**Defect formation energy and gap between filled and empty levels for a set of point defects in crystals that contain magnesium**

For 18 point defects in crystals that contain magnesium, we calculated the defect formation energy and gap between filled and empty levels with PBE, using Quantum ESPRESSO, and collect the results in the following table.

| crystal | crystal structure | defect | defect formation energy (eV) | gap between filled and empty levels (eV) |
|---|---|---|---|---|
| La2MgGeO6 | Pmm2 | O vacancy (site 1 of 5), cell of 29 atoms | 3.54 | 3.0 |
| MgZnAl4O8 | Cm | O vacancy (site 4 of 8), cell of 27 atoms | 3.98 | 2.6 |
| MgCdS2 | P3m1 | Mg-on-Cd antisite, cell of 36 atoms | −1.58 | 2.0 |
| MgZnO2 | R3m | O vacancy (next to 1 Mg and 3 Zn), +3% biaxial strain in the (0001) plane, cell of 27 atoms | 4.31 | 1.6 |
| MgZn5O6 | R3 | O vacancy (site 3 of 4), cell of 23 atoms | 3.73 | 1.4 |
| MgZn2O3 | Cm | O vacancy (site 2 of 6), cell of 23 atoms | 4.06 | 1.4 |
| MgCd5Te3S3 | Pm | S vacancy (next to 2 Cd and 2 Mg), cell of 23 atoms | 3.02 | 1.0 |
| SrMg2FeH8 | P-3m1 | H vacancy (next to 1 Fe), cell of 35 atoms | 1.39 | 0.8 |
| MgGa2O4 | spinel | Mg vacancy, cell of 27 atoms | 8.52 | 0.2 |
| MgV2O6 | C2/m | O vacancy (5-fold site), cell of 26 atoms | 4.14 | 0.2 |
| Na2MgSiO4 | Pc | Na vacancy (site 2 of 2), cell of 31 atoms | 4.13 | 0.0 |
| Mg3ZnO4 | P-42m | Zn vacancy, −1% biaxial strain in the (001) plane, cell of 31 atoms | 6.04 | 0.0 |
| MgCu2SnTe4 | I-4 | Cu vacancy (site 1 of 2), cell of 31 atoms | 0.40 | 0.0 |
| MgSiAs2 | I-42d | H interstitial, cell of 33 atoms | 1.68 | 0.0 |
| MgNiO2 | R-3m | Ni vacancy, cell of 27 atoms | 1.44 | 0.0 |
| MgAl4CdO8 | F-43m | Li interstitial, cell of 29 atoms | 2.79 | 0.0 |
| MgSiO3 | R32 | Mg-on-Si antisite, cell of 40 atoms | 4.15 | 0.0 |
| Mg3Zn2O5 | C2/m | Zn vacancy, cell of 29 atoms | 4.44 | 0.0 |

Of all entries, the Mg vacancy in MgGa2O4 shows the highest defect formation energy, at 8.52 eV, while the Mg-on-Cd antisite in MgCdS2 shows the lowest defect formation energy, at −1.58 eV. For these crystals, the defect formation energy and the gap between filled and empty levels appear to vary independently of each other.